**Computed band gap and mean nearest-neighbour distance of films that contain sulfur**

r2SCAN calculations in the unnamed plane-wave code gave the band gap and mean nearest-neighbour distance listed here for 16 films that contain sulfur.

| crystal | crystal structure | film | band gap (eV) | mean nearest-neighbour distance (Å) |
|---|---|---|---|---|
| CsCSN(100) | Pnma | 8.2 Å | 4.8 | 1.793 |
| Ca6Pb4S5F10(11-20) | – | 10 Å, Pb at the surface | 2.6 | 2.380 |
| KBiS2(11-20) | R-3m | 8.2 Å | 2.4 | 2.716 |
| SrSnS2(010) | P2_1/c | 11.7 Å | 2.0 | 2.680 |
| Bi2SO2(001) | Pnnm | 7.6 Å | 2.0 | 2.269 |
| ZnHgS2(10-10) | P6_3mc | 3.4 Å | 1.7 | 2.296 |
| Mg2InCuS4(100) | I-42m | 14.0 Å | 1.4 | 2.382 |
| Mg2SnS3(10-10) | P-3m1 | 13.1 Å | 1.4 | 2.496 |
| TiS2(100) | Pca2_1 | 12.2 Å | 0.9 | 2.331 |
| TaInSe2S2(001) | P2_1/c | 9.5 Å | 0.4 | 2.435 |
| Al2CS(11-20) | R3m | 5.2 Å | 0.3 | 1.987 |
| MgNb2S4(100) | Pnnm | 8.6 Å | 0.0 | 2.454 |
| LuS(10-10) | NiAs type | 9.4 Å | 0.0 | 2.680 |
| Cd4TeS3(11-20) | R-3m | 5.8 Å | 0.0 | 2.708 |
| Cu4BiAs3S4(001) | – | 11 Å, Bi at the surface | 0.0 | 2.245 |
| V5S4(101) | I4/m | 5.9 Å | 0.0 | 2.294 |

Across these crystals, the mean nearest-neighbour distance showed no clear dependence on the band gap.